Table of formation energy, density and band gap for crystals of space group Pmn2_1

The following formation energy, density and band gap of 7 crystals of space group Pmn2_1 were calculated with the unnamed code at the PBEsol level. The mean atomic mass is not a calculated result but follows from the formula.

```
crystal     formation energy (eV/atom)  mean atomic mass (u)  density (g/cm³)  band gap (eV)
YTaO4                            -3.15                    56            4.258           4.42
ScTaO4                           -3.14                    48            4.149           4.09
LaTaO4                           -3.08                    64            4.423           4.01
CsRbPb2I6                        -1.20                   139            5.408           2.35
TiIrSi2                          -0.66                    74            8.878           0.00
Ge7Sn                             0.05                    78            5.372           0.00
CoAg2GeSe4                       -0.09                    83            5.914           0.00
```

The density of TiIrSi2, 8.878 g/cm³, is the highest density listed, while that of ScTaO4, 4.149 g/cm³, is the lowest density. Crystals with a higher density mostly have a smaller band gap, though not without exception. YTaO4 and ScTaO4 go against this tendency: YTaO4 has the higher density (4.258 g/cm³ against 4.149 g/cm³), yet its band gap is larger (4.42 eV against 4.09 eV). Averaged over the 3 crystals that contain oxygen, the density is 4.277 g/cm³, compared with 6.393 g/cm³ for the rest.

The band gaps here come from PBEsol, which usually gives smaller values than measurement.